**Mean nearest-neighbour distance, density and maximum zone-centre phonon frequency without LO shift in crystals of space group P2/m**

None of the numbers in this table were measured. They are the mean nearest-neighbour distance, density and maximum zone-centre phonon frequency without LO shift of 7 crystals of space group P2/m, computed with SevenNet-0+D3(BJ) in SevenNet.

\begin{tabular}{lrrr}
\hline
crystal & mean nearest-neighbour distance (Å) & density (g/cm³) & max. phonon at Γ, no LO shift (cm⁻¹) \\
\hline
Li6LaYP4 & 2.541 & 3.38 & 436.4 \\
NaMgHBr2 & 2.445 & 3.42 & 1848.1 \\
NaMgHI2 & 2.594 & 4.11 & 1760.4 \\
CaCdH4O4 & 1.247 & 3.55 & 3731.7 \\
Li6LaYAs4 & 2.616 & 4.46 & 405.1 \\
Li6LaYBi4 & 2.854 & 6.79 & 337.1 \\
Li6LaYSb4 & 2.783 & 4.95 & 346.0 \\
\hline
\end{tabular}

Crystals with a higher maximum zone-centre phonon frequency without LO shift tend to have a smaller mean nearest-neighbour distance. One exception is NaMgHI2. Its maximum zone-centre phonon frequency without LO shift of 1760.4 cm⁻¹ is higher than the 436.4 cm⁻¹ of Li6LaYP4, but its mean nearest-neighbour distance, at 2.594 Å, is larger than that of Li6LaYP4, at 2.541 Å.